Computed degree of spin polarisation near the Fermi level, maximum atomic spin moment and Fermi velocity of selected crystals of two elements

Calculations with WC in Elk provided the degree of spin polarisation near the Fermi level, maximum atomic spin moment and Fermi velocity of the 8 crystals of two elements in the table. All crystal structures were relaxed beforehand with PBEsol. Values of the mean atomic mass were obtained from the formula, not from the calculations.

```
crystal,structure,degree of spin polarisation (%),mean atomic mass (u),max. spin moment of an atom (μB),mean Fermi velocity (×10⁵ m/s)
CoCu2,fluorite,77,62,1.4,1.54
CrN,rock salt,56,33,1.7,2.50
Co3Pt,Cu3Au type,62,93,1.8,3.29
CoPt,CsCl type,80,127,1.9,2.33
ErGa3,Cu3Au type,83,94,2.5,1.47
MnCo,CsCl type,81,57,2.7,3.17
CrTe,NiAs type,42,90,3.2,3.63
SmH2,fluorite,95,51,5.5,0.47
```

A higher degree of spin polarisation near the Fermi level is mostly accompanied by a lower Fermi velocity in this table. Although the degree of spin polarisation near the Fermi level of MnCo (81 %) is higher than that of CoCu2 (77 %), the Fermi velocity of MnCo (3.17 ×10⁵ m/s) is higher than that of CoCu2 (1.54 ×10⁵ m/s). Among the listed crystals, the degree of spin polarisation near the Fermi level is highest for SmH2 (95 %) and lowest for CrTe (42 %).